# Calculated formation energy, density and lattice parameter c of crystals of space group P-31m

The table below gives the formation energy, density and lattice parameter c of 14 crystals of space group P-31m. All values come from rVV10 calculations carried out in the unnamed plane-wave code.

| crystal | formation energy (eV/atom) | density (g/cm³) | c (Å) |
|---|---|---|---|
| ScSiS3 | −1.346 | 2.59 | 6.385 |
| VMoCl6 | −1.250 | 3.16 | 5.839 |
| HfTi2Se6 | −1.135 | 5.85 | 6.115 |
| ScSiSe3 | −1.019 | 4.13 | 6.673 |
| VMoBr6 | −0.995 | 4.65 | 6.111 |
| VMoI6 | −0.704 | 5.39 | 6.470 |
| ScSiTe3 | −0.643 | 4.86 | 7.127 |
| AlSiTe3 | −0.225 | 4.86 | 7.120 |
| AlGeTe3 | −0.206 | 5.20 | 7.145 |
| AlSnTe3 | −0.189 | 5.27 | 7.302 |
| InGeTe3 | −0.160 | 5.74 | 7.156 |
| GeBiTe3 | −0.144 | 6.32 | 7.139 |
| AlPbTe3 | −0.119 | 6.21 | 6.691 |
| GaGeTe3 | −0.092 | 5.62 | 7.091 |

The table shows a general tendency for the density to rise as the formation energy rises. AlSiTe3 and HfTi2Se6 depart from the trend. With a formation energy of −0.225 eV/atom, AlSiTe3 exceeds HfTi2Se6 (−1.135 eV/atom), yet the density of AlSiTe3, 4.86 g/cm³, is lower than that of HfTi2Se6, 5.85 g/cm³. For the density, GeBiTe3 marks the upper end of the table at 6.32 g/cm³, and ScSiS3 marks the lower end at 2.59 g/cm³. A mean density of 3.86 g/cm³ characterizes the 3 crystals that contain scandium, compared with 5.30 g/cm³ for the others. The series ScSiS3 2.59 g/cm³, ScSiSe3 4.13 g/cm³, ScSiTe3 4.86 g/cm³ changes only one element, moving down its group, and the density grows at each step.